# Calculated maximum zone-centre phonon frequency without LO shift and lattice parameter c for crystals of space group Cmcm

The table below gives the maximum zone-centre phonon frequency without LO shift and lattice parameter c of 7 crystals of space group Cmcm, as calculated with LDA in GPAW 26.7.0.

```
crystal,"max. phonon at Γ, no LO shift (cm⁻¹)",c (Å)
In,125.6,5.2097
Pt,184.7,4.6597
WSiGe,389.2,4.5751
CaSn,190.2,4.2744
VGa,319.0,4.0625
CaGe,230.3,3.9385
CaSi,389.3,3.8344
```

The highest maximum zone-centre phonon frequency without LO shift in the table is found for CaSi (389.3 cm⁻¹), and the lowest for In (125.6 cm⁻¹). Where the maximum zone-centre phonon frequency without LO shift is higher, the lattice parameter c is mostly smaller. An exception is seen with WSiGe and CaGe: WSiGe has the higher maximum zone-centre phonon frequency without LO shift (389.2 cm⁻¹ against 230.3 cm⁻¹), yet its lattice parameter c (4.5751 Å) is larger than that of CaGe (3.9385 Å). When one element is exchanged for heavier members of the same group, as in CaSi 389.3 cm⁻¹, CaGe 230.3 cm⁻¹, CaSn 190.2 cm⁻¹, the maximum zone-centre phonon frequency without LO shift falls at each step.